### Crystals of four elements: effective electron mass, formation energy and effective hole mass from calculation

Listed here are 14 crystals of four elements together with their effective electron mass, formation energy and effective hole mass, which were obtained from LDA calculations in SIESTA.

| crystal | structure | electron mass (mₑ) | formation energy (eV/atom) | hole mass (mₑ) |
|---|---|---|---|---|
| Sr2LiAuO4 | P4/mmm | 1.13 | −2.376 | 1.24 |
| ScAlGa2O6 | Cm | 0.39 | −3.028 | 5.02 |
| BiSb3Br4O4 | I4mm | 0.44 | −1.427 | 0.79 |
| MgZn6CdO8 | Cm | 0.17 | −1.817 | 0.61 |
| Na2CaH2Cl2 | P4/mmm | 0.54 | −1.324 | 0.97 |
| Al3In3As5P | P3m1 | 0.06 | −0.341 | 0.15 |
| Sc2InBiO6 | Cm | 1.27 | −2.811 | 1.63 |
| MgZn3Cd3Se7 | R3m | 0.09 | −0.630 | 0.24 |
| Zn3GaInO6 | R3m | 0.20 | −2.011 | 1.00 |
| MgZn3HgS5 | R3m | 0.15 | −0.824 | 0.46 |
| CuAu2PS4 | I-4 | 0.12 | −0.147 | 0.67 |
| HfTi2Pb3O9 | Cmmm | 0.68 | −2.788 | 0.43 |
| Ga2BSbAs2 | P3m1 | 0.12 | −0.063 | 0.14 |
| ZnCd2SeS2 | P3m1 | 0.10 | −0.677 | 0.27 |

- With 1.27 mₑ, Sc2InBiO6 shows the largest effective electron mass in the table, while the smallest effective electron mass, 0.06 mₑ, belongs to Al3In3As5P.
- Crystals with a higher formation energy tend to have a smaller effective electron mass.
- An exception is Sr2LiAuO4: its formation energy (−2.376 eV/atom) is higher than that of ScAlGa2O6 (−3.028 eV/atom), yet its effective electron mass, 1.13 mₑ, is larger than that of ScAlGa2O6 (0.39 mₑ).
- For Sc2InBiO6 and HfTi2Pb3O9, the formation energy is nearly identical (−2.811 eV/atom and −2.788 eV/atom), whereas the effective electron mass differs markedly (1.27 mₑ and 0.68 mₑ).
- A mean effective electron mass of 0.61 mₑ is found for the 7 entries that contain oxygen, while the remaining entries give 0.17 mₑ.